We calculated the formation energy, volume per atom, minimum optical phonon frequency and maximum zone-centre phonon frequency without LO shift of 12 crystals of space group R3m with MACE-MPA-0+D3(BJ) in MACE, and the table collects the results.

```
crystal      formation energy (eV/atom)  volume per atom (Å³)  min. optical phonon at Γ (cm⁻¹)  max. phonon at Γ, no LO shift (cm⁻¹)
In5SbAs2P2                        -0.13                  28.6                            25.27                                317.96
AgBiAsI                           -0.17                  27.8                            43.04                                149.86
Bi2Sb2Te5Se                       -0.23                  31.8                            22.49                                182.20
Sb4Te3S3                          -0.25                  27.5                            24.93                                255.71
Al5As3P2                          -0.48                  21.7                            55.62                                435.69
Bi4Te3O3                          -0.64                  24.1                          -118.16                                316.84
Hg2PbI6                           -0.69                  37.2                            11.06                                133.46
KNbSe3                            -0.80                  26.6                            33.63                                220.31
Y2AlInN4                          -1.10                  12.5                            83.60                                589.41
ScAgPt3O8                         -1.12                  12.5                            87.19                                585.99
AlInCdO4                          -2.09                  12.4                            70.78                                653.15
Zn2Al2CdO6                        -2.14                  11.3                            41.59                                672.86
```

The formation energy ranges from -2.14 eV/atom for Zn2Al2CdO6 to -0.13 eV/atom for In5SbAs2P2. A larger volume per atom tends to go with a higher formation energy in this table.

Hg2PbI6 and AgBiAsI go against this tendency: Hg2PbI6 has the larger volume per atom (37.2 Å³ against 27.8 Å³), yet its formation energy, -0.69 eV/atom, is lower than that of AgBiAsI, -0.17 eV/atom. Averaged over the 4 crystals that contain oxygen, the formation energy is -1.50 eV/atom. For the remaining crystals the mean is -0.48 eV/atom.

The phonon table lists imaginary frequencies as negative values. Where such values appear, the structure cannot be stable in the form used for the calculation.